Calculations with PBEsol+D3 in SIESTA provided the minimum direct gaps of the 14 crystals that contain gallium listed here. All calculations start from structures relaxed with PBEsol. The mean atomic mass is not a calculated result but follows directly from the formula.

| crystal | structure | minimum direct gap (eV) | mean atomic mass (u) |
|---|---|---|---|
| Mg2Al3GaO8 | Cm | 3.357 | 23 |
| GaAlN2 | P-4m2 | 2.906 | 31 |
| Al4GaP5 | R3m | 2.162 | 33 |
| GaN | zinc blende | 1.831 | 42 |
| Al3Ga2InP6 | Cm | 1.613 | 43 |
| Al2GaAsP2 | Cm | 1.597 | 43 |
| LaGaO3 | R-3c | 3.738 | 51 |
| LuGa2InO6 | R3 | 2.490 | 53 |
| AlGa5In2P8 | P3m1 | 0.713 | 53 |
| Ga2AsP | P-4m2 | 1.230 | 61 |
| Al3Ga2SbAs4 | R3m | 0.258 | 64 |
| GaAlSb2 | P-4m2 | 0.629 | 85 |
| AlGaAg2As2I2 | C2 | 0.729 | 90 |
| AlGaTe3 | Cm | 0.526 | 96 |

As a tendency, the minimum direct gap is smaller for the crystals with a higher mean atomic mass. LaGaO3 and Al4GaP5 run against this tendency. The mean atomic mass is 51 u for LaGaO3 and 33 u for Al4GaP5, but the minimum direct gap of LaGaO3, 3.738 eV, is larger than that of Al4GaP5, 2.162 eV.

The comparison of LuGa2InO6 with Al3Ga2InP6 likewise departs from the trend: with a higher mean atomic mass of 53 u against 43 u, LuGa2InO6 still has a larger minimum direct gap, 2.490 eV compared with 1.613 eV. In this set, Al3Ga2SbAs4 has the smallest minimum direct gap, 0.258 eV, and LaGaO3 the largest, 3.738 eV.